## Results for crystals of three elements: effective hole mass and band gap

The table below lists the effective hole mass and band gap of 10 crystals of three elements, calculated with vdW-DF in SIESTA 5.4.2. All structures were first relaxed with PBE and then used unchanged in the calculations.

| crystal | structure | hole mass (mₑ) | band gap (eV) |
|---|---|---|---|
| AlGa4As5 | Cm | 0.1 | 0.51 |
| Ga2AsP | Cm | 0.1 | 0.86 |
| Al2AsP | Cm | 0.3 | 1.74 |
| MgMnTe2 | Pmn2_1 | 0.4 | 0.66 |
| PbZrO3 | Amm2 | 0.6 | 2.84 |
| MgZn2O3 | Imm2 | 0.7 | 1.82 |
| ScNbO4 | P2_1/c | 1.0 | 2.24 |
| ScAl3O6 | Cm | 2.4 | 4.36 |
| ZrTi3O8 | Cmmm | 2.5 | 1.89 |
| YNbO4 | P2_1/c | 4.6 | 2.12 |

The mean effective hole mass is 2.0 mₑ among the 6 crystals that contain oxygen and 0.2 mₑ among the rest. There is a broad tendency for a larger band gap to go with a larger effective hole mass. The tendency does not hold for PbZrO3 and ZrTi3O8. The band gap is 2.84 eV for PbZrO3 and 1.89 eV for ZrTi3O8, while the effective hole mass is 0.6 mₑ and 2.5 mₑ respectively, so the effective hole mass of PbZrO3 is smaller.